# Calculated electron affinity, band gap and ionisation energy of films that contain oxygen

For 13 films that contain oxygen, the electron affinity, band gap and ionisation energy were calculated with PBEsol using VASP 6.6.1, and the results are collected in the table below. Structural relaxation had been carried out beforehand with PBE, and the resulting structures were used without further change.

| crystal | crystal structure | film | electron affinity (eV) | band gap (eV) | ionisation energy (eV) |
|---|---|---|---|---|---|
| SiO2(110) | C222_1 | 4.4 Å | 3.0 | 5.339 | 8.4 |
| ZrO2(100) | Pca2_1 | 10.6 Å | 3.4 | 3.711 | 7.1 |
| ZnWO4(010) | P2/c | 5.8 Å | 4.1 | 3.274 | 7.4 |
| CaMoO4(001) | I4_1/a | 11.6 Å | 4.2 | 3.272 | 7.5 |
| MgWO4(010) | P2/c | 17.3 Å | 3.7 | 3.264 | 6.9 |
| Mg2As2O7(110) | C2/m | 15.5 Å | 4.4 | 3.180 | 7.6 |
| K2Si2Pb2O7(10-10) | P-3 | 9.9 Å | 1.4 | 3.161 | 4.6 |
| YScO3(11-20) | P3m1 | 5.3 Å | 1.5 | 2.830 | 4.4 |
| SiGeO4(010) | Cc | 13.3 Å | 4.9 | 2.589 | 7.5 |
| TaNO(001) | P2_1/c | 7.7 Å | 5.0 | 1.905 | 6.9 |
| NbNO(110) | I4_1md | 7.0 Å | 4.5 | 1.818 | 6.4 |
| KAlMo2O8(10-10) | P-3m1 | 9.7 Å | 5.8 | 0.594 | 6.4 |
| GeO2(001) | P4_2/mnm | 8.7 Å | 6.7 | 0.408 | 7.1 |

On the whole, the band gap is smaller where the electron affinity is larger. The tendency does not hold for ZnWO4(010) and K2Si2Pb2O7(10-10). The electron affinity is 4.1 eV for ZnWO4(010) and 1.4 eV for K2Si2Pb2O7(10-10), but the band gap of ZnWO4(010), 3.274 eV, is larger than the 3.161 eV of K2Si2Pb2O7(10-10).